The table below gives the minimum direct gaps of 10 crystals of space group Fm-3m, calculated with HSE06 in VASP 6.6.1. Before these calculations, the structures had been relaxed with PBEsol, which is not the method used for the values here. Do not confuse the mean atomic mass with the calculated values. It is taken from the formula.

| crystal | minimum direct gap (eV) | mean atomic mass (u) |
|---|---|---|
| Sr2CaMoO6 | 3.5 | 40.73 |
| Cs2PbCl6 | 2.5 | 76.19 |
| K2TaNbO6 | 3.1 | 44.80 |
| Na6Te2ClO8F | 4.8 | 31.98 |
| Na6S2ClO8F | 6.7 | 21.36 |
| Ba2LaAsO6 | 5.6 | 58.45 |
| TiSnPb2O6 | 4.1 | 67.70 |
| Na6Se2ClO8F | 5.8 | 26.57 |
| Cs2AgSbCl6 | 3.3 | 70.81 |
| Ba2TaBiO6 | 3.7 | 76.06 |

- The minimum direct gap runs from 2.5 eV for Cs2PbCl6 up to 6.7 eV for Na6S2ClO8F.
- A larger minimum direct gap usually goes with a lower mean atomic mass in this table. This is a tendency, and it has exceptions.
- A counterexample is Ba2TaBiO6, which has a larger minimum direct gap than K2TaNbO6 (3.7 eV against 3.1 eV) and still a mean atomic mass that is higher (76.06 u against 44.80 u).
- Here is a further case. Compare Ba2LaAsO6, whose minimum direct gap is 5.6 eV, with Sr2CaMoO6, whose minimum direct gap is 3.5 eV. Although Ba2LaAsO6 has the larger minimum direct gap, its mean atomic mass of 58.45 u is higher than the 40.73 u found for Sr2CaMoO6.
- Among the crystals that contain sodium, of which there are 3, the minimum direct gap averages 5.8 eV. The rest of the table averages 3.7 eV.
- Consider Na6S2ClO8F 6.7 eV, Na6Se2ClO8F 5.8 eV, Na6Te2ClO8F 4.8 eV. One element is replaced by the next one down its group each time, and each time the minimum direct gap goes down.

Calculations of this kind do not show whether all of these crystals can be made. Some of them exist only on paper.